Here we look at 10 crystals of four elements. For each one, the table gives the band gap and density, calculated with PBEsol using the unnamed code.

```
crystal      structure  band gap (eV)  density (g/cm³)
AgPbSeF         P4/nmm           1.19              8.8
La4Ag3AuSb8      P-42m           0.00              8.4
EuMnSbF         P4/nmm           0.00              7.8
YNi2B2C         I4/mmm           0.00              6.3
LaAl2Ru2Si      P4/mmm           0.00              6.2
Zn2GaInO5     P6_3/mmc           1.24              6.2
InMoSbO6      P2_12_12           2.43              5.8
AlZnInO4           R3m           1.80              5.7
LiScTl2Cl6       Fm-3m           3.72              4.6
BaTiB2O6           R-3           2.61              4.2
```

Crystals with a higher density mostly have a smaller band gap. The trend is not followed by AgPbSeF and YNi2B2C. The density of AgPbSeF is higher (8.8 g/cm³, against 6.3 g/cm³ for YNi2B2C), while the band gap of AgPbSeF, at 1.19 eV, is larger than the 0.00 eV of YNi2B2C.

One thing to know about PBEsol: its band gaps are usually too small compared with measurements.